**Crystals with the hcp structure: Fermi velocity and density of states near the Fermi level**

Calculations with rSCAN, run in Quantum ESPRESSO 7.5, supplied the Fermi velocity and density of states near the Fermi level of the 6 crystals with the hcp structure collected in the table below. The geometry of each crystal came from an earlier relaxation with PBEsol, a method other than the one used for the values here.

| crystal | mean Fermi velocity (×10⁵ m/s) | DOS within 0.2 eV of the Fermi level (states/eV per atom) |
|---|---|---|
| Tc | 5.365 | 0.91 |
| Ti | 3.102 | 0.85 |
| Li | 8.295 | 0.45 |
| Y | 2.837 | 1.80 |
| Re | 5.270 | 0.73 |
| Ru | 6.827 | 0.76 |

The highest density of states near the Fermi level in the table belongs to Y, at 1.80 states/eV per atom, while Li sits at the other end with 0.45 states/eV per atom. The Fermi velocity and the density of states near the Fermi level tend to pull in opposite directions: where the Fermi velocity is higher, the density of states near the Fermi level is usually lower. The comparison between Tc and Ti breaks the pattern. The Fermi velocity is 5.365 ×10⁵ m/s for Tc and 3.102 ×10⁵ m/s for Ti, but the density of states near the Fermi level of Tc, 0.91 states/eV per atom, is higher than the 0.85 states/eV per atom found for Ti.